## Calculated defect formation energy and maximum shift of a host atom of point defects in crystals that contain sulfur

The values in this table come from r2SCAN+D3(BJ) calculations in the unnamed code and cover the defect formation energy and maximum shift of a host atom of 6 point defects in crystals that contain sulfur.

```json
[
  {"crystal": "TaBiS4", "crystal structure": "Cm", "defect": "Ta vacancy, cell of 35 atoms", "defect formation energy (eV)": 5.006, "max. shift of a host atom (Å)": 1.17},
  {"crystal": "Hf2TeSe2S", "crystal structure": "P3m1", "defect": "Hf vacancy (next to 3 Se and 3 Te), cell of 23 atoms", "defect formation energy (eV)": 5.108, "max. shift of a host atom (Å)": 0.43},
  {"crystal": "TaWMoS6", "crystal structure": "P3m1", "defect": "S-on-W antisite, cell of 36 atoms", "defect formation energy (eV)": 6.474, "max. shift of a host atom (Å)": 0.16},
  {"crystal": "LuHS", "crystal structure": "P4/nmm", "defect": "H vacancy, cell of 23 atoms", "defect formation energy (eV)": 1.329, "max. shift of a host atom (Å)": 0.07},
  {"crystal": "GeSeS", "crystal structure": "P-3m1", "defect": "S-on-Ge antisite (next to 6 Se), cell of 54 atoms", "defect formation energy (eV)": 1.323, "max. shift of a host atom (Å)": 0.03},
  {"crystal": "WMo3S8", "crystal structure": "Imm2", "defect": "W-on-Mo antisite (site 1 of 2), cell of 24 atoms", "defect formation energy (eV)": 0.208, "max. shift of a host atom (Å)": 0.01}
]
```

Crystals with a larger maximum shift of a host atom mostly have a higher defect formation energy as well. The Ta vacancy in TaBiS4 departs from this tendency: its maximum shift of a host atom is larger than that of the S-on-W antisite in TaWMoS6 (1.17 Å against 0.16 Å), yet its defect formation energy is lower (5.006 eV against 6.474 eV). The W-on-Mo antisite in WMo3S8 marks the lower end of the defect formation energy values with 0.208 eV, and the S-on-W antisite in TaWMoS6 the upper end with 6.474 eV.

The report treats the defects as neutral and takes the pure elements as the source and sink of exchanged atoms.